**Formation energy and mean nearest-neighbour distance across crystals that contain titanium**

So we have 16 crystals that contain titanium. For each, the table shows the formation energy and mean nearest-neighbour distance, calculated with PBE. The code was VASP 6.6.1.

```
crystal,formation energy (eV/atom),mean nearest-neighbour distance (Å)
Ti3Sn (Cmcm),-0.30,2.835
TiPd2 (I4/mmm),-0.62,2.689
HfTi3Si8 (C222),-0.53,2.556
TiCo2Pd (P4mm),-0.17,2.531
HfTiPt2S8 (C2/m),-0.80,2.436
TiFe6Si6 (P6/mmm),-0.47,2.401
La2YTiO6 (P3m1),-3.15,2.276
TiInCN (P4/mmm),0.11,2.234
HfTiC2 (R-3m),-0.91,2.232
Ti3TaN4 (P-3m1),-1.32,2.164
ZrTiPb2O6 (I4/m),-2.39,2.137
Ti2Ta2CN (Cmm2),-0.87,2.109
LuYTi2O6 (P4/mmm),-2.92,2.090
Sc4Zr2TiO12 (R-3),-3.35,2.061
CaTi2PbSeO5 (Amm2),-2.42,2.043
TiGeO4 (I4_1md),-2.29,1.918
```

Now compare the formation energy with the mean nearest-neighbour distance. A higher formation energy mostly comes with a larger mean nearest-neighbour distance. The trend isn't perfect. Compare TiInCN with TiPd2. Formation energy: 0.11 eV/atom and -0.62 eV/atom. Mean nearest-neighbour distance: 2.234 Å and 2.689 Å. So TiInCN has the higher formation energy, but its mean nearest-neighbour distance is smaller. The mean nearest-neighbour distance runs from 1.918 Å for TiGeO4 up to 2.835 Å for Ti3Sn.